## Crystals of three elements: Poisson's ratio, formation energy and transverse speed of sound

Using PBEsol in GPAW, we obtained the Poisson's ratio, formation energy and transverse speed of sound of 13 crystals of three elements. The table shows them. The column for mean atomic mass is derived from the formula rather than calculated.

```
crystal,Poisson's ratio,formation energy (eV/atom),mean atomic mass (u),transverse speed of sound (km/s)
SnSiO4 (I4_1md),0.3001,-2.13,35.1,4.16
Zn3CdO4 (P-43m),0.3931,-1.32,46.6,2.26
Ru2SiGe (P4/mmm),0.3254,-0.49,75.7,3.23
Cd2TeSe (R3m),0.3554,-0.46,107.8,1.60
LiSrH3 (cubic perovskite),0.1037,-0.56,19.5,4.05
GaInS3 (R32),0.3563,-0.58,56.1,2.48
VAlFe2 (Heusler),0.2441,-0.46,47.4,4.60
Al4Co3Os (Im-3m),0.2375,-0.54,59.4,4.01
VIrSi (half-Heusler),0.3331,-0.61,90.4,2.90
Hg2SeS (I-42d),0.3778,-0.23,128.1,1.38
YAl3N4 (Cmmm),0.2230,-1.25,28.2,5.67
K5Na3S4 (P-43m),0.3390,-1.04,32.7,2.11
LuScF6 (P2/m),0.3058,-3.90,41.7,2.85
```

A trend links the two properties. When the Poisson's ratio is higher, the transverse speed of sound is usually lower. An exception is SnSiO4. Its Poisson's ratio of 0.3001 is higher than the 0.2375 of Al4Co3Os. Its transverse speed of sound of 4.16 km/s is higher than the 4.01 km/s of Al4Co3Os.